The following table covers 13 crystals that contain selenium and gives their effective electron mass and effective hole mass as calculated with revPBE in SIESTA. Unlike the other columns, the mean atomic mass follows from the formula rather than from the calculations.

| crystal | structure | electron mass (mₑ) | mean atomic mass (u) | hole mass (mₑ) |
|---|---|---|---|---|
| VTl3Se4 | I-43m | 1.64 | 122.5 | 1.14 |
| Ga4TeSe2S | Cm | 1.48 | 74.6 | 0.40 |
| TaTl3Se4 | I-43m | 0.94 | 138.7 | 1.11 |
| In4TeSe2S | Cm | 0.59 | 97.1 | 0.63 |
| Na2Li2SeS3 | P3m1 | 0.45 | 29.4 | 1.55 |
| CdSnSeS | Pmm2 | 0.36 | 85.5 | 0.74 |
| YHSe | P-6m2 | 0.27 | 56.3 | 0.23 |
| CdPbSe2 | R-3m | 0.20 | 119.4 | 0.49 |
| Pb2SeS | P3m1 | 0.19 | 131.4 | 0.42 |
| Mg2ZnCdSe4 | Pm | 0.15 | 67.8 | 0.42 |
| GaInCdSe4 | I-4 | 0.14 | 87.5 | 0.34 |
| ZnBeCd2Se4 | Pm | 0.11 | 76.9 | 0.31 |
| Zn3Cd2Te3Se2 | Cm | 0.08 | 96.2 | 0.19 |

The effective hole mass ranges from 0.19 mₑ for Zn3Cd2Te3Se2 up to 1.55 mₑ for Na2Li2SeS3. A larger effective hole mass usually goes with a larger effective electron mass in this set. The trend fails for CdSnSeS against Ga4TeSe2S: CdSnSeS leads in effective hole mass (0.74 mₑ against 0.40 mₑ), but its effective electron mass is smaller (0.36 mₑ against 1.48 mₑ). Mg2ZnCdSe4 also breaks the pattern. It has the larger effective hole mass (0.42 mₑ against 0.23 mₑ for YHSe), yet its effective electron mass is smaller (0.15 mₑ against 0.27 mₑ).